**Effective electron mass and band gap of crystals that contain oxygen**

We calculated the effective electron mass and band gap of 8 crystals that contain oxygen. The method was PBE, and the program was GPAW. The atomic positions and cells had been relaxed with r2SCAN before these runs.

| crystal | electron mass (mₑ) | band gap (eV) |
|---|---|---|
| Sr2Br2O (Cmmm) | 0.35 | 3.278 |
| WSnO5 (Pmc2_1) | 0.38 | 0.409 |
| MgHfO3 (P4mm) | 0.41 | 2.190 |
| MgGeO2 (R-3m) | 0.51 | 0.939 |
| Ge2SnO6 (C222) | 0.55 | 2.585 |
| BeO (P4_2/mnm) | 0.56 | 7.289 |
| Sc2TaNbO8 (P2) | 2.00 | 3.702 |
| TiSiO4 (F-43m) | 3.70 | 4.097 |

The band gap is largest for BeO (7.289 eV) and smallest for WSnO5 (0.409 eV). As a rule, the band gap is larger where the effective electron mass is larger. The rule does not always hold. Compare MgGeO2 and Sr2Br2O: effective electron mass 0.51 mₑ and 0.35 mₑ, band gap 0.939 eV and 3.278 eV. Here the crystal with the larger effective electron mass has the smaller band gap, against the trend. Compare Ge2SnO6 with BeO. Their effective electron mass is close, 0.55 mₑ and 0.56 mₑ. But the band gap is 2.585 eV for Ge2SnO6 and 7.289 eV for BeO. Measured band gaps are usually larger than those from PBE.